The table below lists the density, formation energy and product of resistivity and mean free path of 13 crystals that contain nickel, calculated with PBE in VASP. The mean atomic mass column does not come from the calculations but from the chemical formula.

```
crystal,density (g/cm³),formation energy (eV/atom),mean atomic mass (u),resistivity × mean free path (×10⁻¹⁶ Ω m²)
NiB (Cmcm),7.13,-0.2432,35,11.2
YNi2P2C (I4/mmm),5.74,-0.6099,47,11.8
Ti3Ni (Cu3Au type),5.51,-0.0814,51,8.2
AlNi5 (C2/m),7.94,-0.2713,53,7.8
Co2NiCu (I4/mmm),8.93,0.1048,60,6.6
ZnNiCu2 (P4/mmm),8.65,-0.1225,63,11.8
Co3NiRu (I4mm),9.54,0.1969,67,6.8
LaNi2Ge2 (I4/mmm),7.56,-0.6942,80,11.8
Ni2AgSn (Heusler),9.62,-0.0570,86,7.7
Ni2PdPt (P4/mmm),13.05,-0.0378,105,5.7
Ni2PdPt (I4/mmm),13.08,-0.0420,105,6.0
NiIrRu2 (P-6m2),14.05,0.0709,113,5.8
NiPt (P4/nmm),15.75,-0.0365,127,6.1
```

Crystals with a larger product of resistivity and mean free path mostly have a lower density. ZnNiCu2 and Ti3Ni go against this. The product of resistivity and mean free path of ZnNiCu2 is larger (11.8 ×10⁻¹⁶ Ω m² against 8.2 ×10⁻¹⁶ Ω m²), but its density is higher than that of Ti3Ni (8.65 g/cm³ against 5.51 g/cm³). NiPt and Ni2PdPt (P4/mmm) go against the tendency as well: NiPt has the larger product of resistivity and mean free path (6.1 ×10⁻¹⁶ Ω m² against 5.7 ×10⁻¹⁶ Ω m²), yet its density of 15.75 g/cm³ is higher than the 13.05 g/cm³ of Ni2PdPt (P4/mmm).